Crystals with the rock-salt structure that contain selenium and their band gap, elastic constant C12, lattice parameter a and longitudinal speed of sound

This table collects calculated band gap, elastic constant C12, lattice parameter a and longitudinal speed of sound for 6 crystals with the rock-salt structure that contain selenium, obtained with LDA as implemented in Quantum ESPRESSO.

```
crystal  band gap (eV)  C12 (GPa)  a (Å)  longitudinal speed of sound (km/s)
BaSe              1.70      14.17  6.493                               3.824
SrSe              1.90      15.23  6.121                               4.372
LaSe              0.00      19.72  5.978                               4.415
YSe               0.00      21.44  5.643                               4.849
CaSe              1.70      19.53  5.791                               5.150
MgSe              1.70      35.96  5.393                               5.505
```

There is a tendency for the longitudinal speed of sound to be lower where the lattice parameter a is larger. One case against the tendency: CaSe, with a larger lattice parameter a than YSe (5.791 Å against 5.643 Å), has a longitudinal speed of sound of 5.150 km/s, which is higher than the 4.849 km/s of YSe. Down one group of the periodic table, with all else unchanged, the longitudinal speed of sound decreases at every step: MgSe 5.505 km/s, CaSe 5.150 km/s, SrSe 4.372 km/s, BaSe 3.824 km/s.